# Computed values for films that contain germanium: minimum direct gap and ionisation energy

These are my LDA results from VASP 6.6.1 for 16 films that contain germanium, listing the minimum direct gap and ionisation energy of each. All geometries had been relaxed with PBEsol before I ran these calculations.

```
crystal,crystal structure,film,minimum direct gap (eV),ionisation energy (eV)
CdGeAs2(110),I-42d,6.3 Å,0.441,5.3
GeSn(100),Pmma,"10.8 Å, H-capped",0.480,4.5
GeSnTe2(010),Cm,8.6 Å,0.543,4.7
HfGeTe4(110),Cmc2_1,11.5 Å,0.585,5.0
Ge2BiSbTe5(010),Cm,6.1 Å,0.780,4.7
SiGe3(10-11),R-3m,"10.3 Å, H-capped",0.827,4.7
Si3Ge2(001),C2/m,"16.0 Å, H-capped",0.921,4.8
Si2GeN4(010),P2_1/m,7.4 Å,1.024,6.1
GeSe2(110),I-42d,14.3 Å,1.341,6.3
SiGe2Sn(11-20),R3m,"6.2 Å, H-capped",1.362,4.8
Si2Ge(100),C2/m,"5.8 Å, H-capped",1.404,5.0
In2Ge2O7(110),C2/m,15.7 Å,1.718,7.7
GeSnO4(110),I4_1md,4.6 Å,2.030,8.5
MgGeO3(100),Pnma,10.3 Å,2.123,6.7
GeO2(100),rutile,4.4 Å,2.682,8.9
SiGeO4(110),I4_1md,8.6 Å,2.905,8.8
```

Crystals with a larger minimum direct gap mostly have a higher ionisation energy as well, though not in every case. It doesn't hold for every pair. For SiGe3(10-11) I get a minimum direct gap of 0.827 eV and an ionisation energy of 4.7 eV, for CdGeAs2(110) a minimum direct gap of 0.441 eV and an ionisation energy of 5.3 eV, so SiGe3(10-11) has the larger minimum direct gap but its ionisation energy is lower. Taking only the 5 crystals that contain oxygen, the average ionisation energy is 8.1 eV. The remaining crystals average 5.1 eV. I get the highest ionisation energy for GeO2(100), 8.9 eV, and the lowest ionisation energy for GeSn(100), 4.5 eV.